# Crystals of space group Fd-3m compared by product of resistivity and mean free path, density and electron mean free path at 300 K

Unnamed-code calculations with PBEsol give the product of resistivity and mean free path, density and electron mean free path at 300 K of the 8 crystals of space group Fd-3m listed here.

| crystal | resistivity × mean free path (×10⁻¹⁶ Ω m²) | density (g/cm³) | electron mean free path at 300 K (nm) |
|---|---|---|---|
| TiW | 4.5 | 12.266 | 2.42 |
| LiCd | 10.0 | 5.502 | 13.30 |
| TaW | 6.3 | 18.378 | 11.44 |
| VW | 5.8 | 13.603 | 8.99 |
| LiAl | 31.0 | 1.785 | 12.31 |
| NaIn | 29.0 | 4.683 | 11.90 |
| NaAu | 15.5 | 9.440 | 10.01 |
| WMo | 7.5 | 14.966 | 13.82 |

The density ranges from 1.785 g/cm³ for LiAl to 18.378 g/cm³ for TaW. A larger product of resistivity and mean free path tends to go with a lower density. Compared with TiW, TaW has a larger product of resistivity and mean free path, 6.3 ×10⁻¹⁶ Ω m² against 4.5 ×10⁻¹⁶ Ω m², but a higher density, 18.378 g/cm³ against 12.266 g/cm³. The 4 crystals that contain tungsten have a mean density of 14.803 g/cm³, against 5.353 g/cm³ for the rest.